**Zinc-doped crystals and their calculated distance to the site's neighbours and substitution energy**

The following values are calculated, not measured: distance to the site's neighbours and substitution energy for 8 zinc-doped crystals, obtained with MACE-MPA-0 in MACE.

```
crystal    crystal structure                                                                defect  mean distance to neighbours (Å)  substitution energy (eV)
YAlO3                   R-3c                                            Zn-doped, cell of 40 atoms                            2.050                      5.71
Al4RhIr               I4/mmm                                            Zn-doped, cell of 24 atoms                            2.648                      2.72
NaScO2                  R-3m  Zn-doped, +4.5% biaxial strain in the (0001) plane, cell of 28 atoms                            2.397                      2.63
Al5Ga3As8               P3m1                                            Zn-doped, cell of 48 atoms                            2.479                      0.64
Al2CuS4                    –                                     Zn-doped, sheet, cell of 28 atoms                            2.335                      0.40
Al5Mo                 P6_322                                            Zn-doped, cell of 36 atoms                            2.766                      0.18
Al2Si                 I4/mmm                                            Zn-doped, cell of 27 atoms                            2.820                      0.13
Pd                       fcc                                            Zn-doped, cell of 27 atoms                            2.769                     -1.45
```

The distance to the site's neighbours ranges from 2.050 Å for Zn-doped YAlO3 to 2.820 Å for Zn-doped Al2Si. On the whole, the substitution energy runs against the distance to the site's neighbours: where the distance to the site's neighbours is larger, the substitution energy is usually lower. Compare Zn-doped Al4RhIr with Zn-doped Al2CuS4. The distance to the site's neighbours is 2.648 Å for Zn-doped Al4RhIr and 2.335 Å for Zn-doped Al2CuS4, so it is larger for Zn-doped Al4RhIr, yet the substitution energy of Zn-doped Al4RhIr, 2.72 eV, is higher than the 0.40 eV of Zn-doped Al2CuS4. All defects considered are neutral. Their energies are given for atoms exchanged with the pure elements.